# Shear modulus and elastic constant C13 of crystals of space group I4/mcm

This table covers 10 crystals of space group I4/mcm. For each crystal it gives the shear modulus and elastic constant C13. The values come from calculations with PET-OMAD-S, run in UPET 0.3.1.

```
crystal   shear modulus (GPa)  C13 (GPa)
InAgI2                    7.5         18
RbInTe2                   9.2         13
NaPdPSe4                 10.2          8
KHF2                     13.8         14
Ti2Ir                    16.3         97
Al2Cu                    35.3         76
GaPt3                    64.3        189
HfV4Si3                  97.4         86
Ta2Be                    98.9        135
Cr2B                    171.1        183
```

In most cases, the crystal with the higher elastic constant C13 also has the higher shear modulus. InAgI2 and NaPdPSe4 go against this tendency. The elastic constant C13 of InAgI2 is higher, at 18 GPa against 8 GPa. Yet its shear modulus is lower, at 7.5 GPa against 10.2 GPa.